Calculations with PET-OMat-S in UPET gave the maximum zone-centre phonon frequency without LO shift, volume per atom and minimum optical phonon frequency listed here. The table holds 11 crystals that contain tungsten. The mean atomic mass is not a calculated result. It follows from the formula.

```
crystal,"max. phonon at Γ, no LO shift (cm⁻¹)",volume per atom (Å³),min. optical phonon at Γ (cm⁻¹),mean atomic mass (u)
ZrW2N3 (I4/mmm),610.48,10.885,-68.66,83.49
PtWO4 (P2/c),692.41,12.375,-69.59,73.82
Cu5IrWMo (Amm2),230.56,13.329,43.88,98.72
NiWSi4 (F222),416.42,13.378,-123.05,59.15
NbWSi4 (F222),433.37,14.249,166.31,64.85
TiNb5Ru7W (Amm2),255.97,15.856,-70.20,100.27
WSi2O6 (C222),1042.85,16.206,49.12,37.33
TiW (Cmmm),210.80,16.222,142.86,115.85
Zr2TiWSi4 (Pmm2),394.33,16.645,70.76,65.81
HfWS4 (P-4m2),388.73,18.931,-66.07,81.76
Sr2CoWS6 (Fm-3m),426.87,21.009,-136.12,61.04
```

As a rule, a higher mean atomic mass comes with a lower maximum zone-centre phonon frequency without LO shift. The rule is not strict. The tendency does not hold for PtWO4 and NiWSi4. The mean atomic mass is 73.82 u for PtWO4 and 59.15 u for NiWSi4. The maximum zone-centre phonon frequency without LO shift is 692.41 cm⁻¹ for PtWO4 and 416.42 cm⁻¹ for NiWSi4, so higher for PtWO4. The maximum zone-centre phonon frequency without LO shift ranges from 210.80 cm⁻¹ for TiW to 1042.85 cm⁻¹ for WSi2O6.

Read the negative entries in this table as imaginary frequencies. An imaginary frequency means that the structure is not stable in this form.